The table gives calculated values of the net spin moments per atom for 10 crystals of four elements. The calculations were done in CP2K 2026.2 with PBE. For the relaxation of the crystal structures, LDA was used, a different method from the one behind these values. The mean atomic mass in the table is not a result of the calculations. It follows directly from the formula of each crystal.

| crystal | net moment per atom (μB) | mean atomic mass (u) |
|---|---|---|
| CsTiTeSe (Pmm2) | 0.249 | 96.8 |
| SrMnSO2 (P4/mmm) | 0.000 | 41.3 |
| Ta2NbMoO8 (Cmm2) | 0.000 | 56.6 |
| HfTiV2O8 (Imm2) | 0.167 | 38.0 |
| RbTiSeS (Pmm2) | 0.249 | 61.1 |
| KTiSeS (Pmm2) | 0.249 | 49.5 |
| RbInCuN2 (P-4m2) | 0.199 | 58.4 |
| TiTa2VO8 (Cm) | 0.207 | 49.1 |
| CsKMoF6 (F-43m) | 0.222 | 42.4 |
| Mn2MoSnO7 (Cm) | 0.909 | 39.7 |

Knowing the net spin moment per atom of a crystal here does not say much about its mean atomic mass.